Crystals of two elements: Fermi velocity and maximum zone-centre phonon frequency without LO shift

Listed here are 17 crystals of two elements together with their Fermi velocity and maximum zone-centre phonon frequency without LO shift. The values come from r2SCAN calculations run in the unnamed plane-wave code.

| crystal | structure | mean Fermi velocity (×10⁵ m/s) | max. phonon at Γ, no LO shift (cm⁻¹) |
|---|---|---|---|
| InCd | WC type | 13.929 | 104 |
| NiSn | CsCl type | 6.184 | 126 |
| NbPt3 | Cu3Au type | 2.613 | 165 |
| AlSb | R-3m | 14.026 | 170 |
| ThCu2 | P6/mmm | 4.297 | 191 |
| TaW | Cmmm | 6.518 | 195 |
| Cu3Au | Cu3Au type | 9.000 | 216 |
| CuPd2 | I4/mmm | 3.351 | 220 |
| PtRh | P-3m1 | 3.347 | 223 |
| VCo | CsCl type | 3.117 | 236 |
| NiIr3 | P4/mmm | 4.548 | 252 |
| AlAg | WC type | 10.757 | 260 |
| ThGa2 | P6/mmm | 4.887 | 265 |
| RhRu | P-3m1 | 4.671 | 270 |
| VGa | Cmcm | 2.973 | 319 |
| LiAg2 | CdI2 type | 11.770 | 341 |
| TaS | NiAs type | 6.534 | 376 |

Among these crystals, AlSb has the highest Fermi velocity (14.026 ×10⁵ m/s) and NbPt3 the lowest (2.613 ×10⁵ m/s). The maximum zone-centre phonon frequency without LO shift does not follow the Fermi velocity in any clear way across this set. The crystals TaW and TaS have nearly the same Fermi velocity (6.518 ×10⁵ m/s and 6.534 ×10⁵ m/s), but clearly different values of the maximum zone-centre phonon frequency without LO shift: 195 cm⁻¹ and 376 cm⁻¹.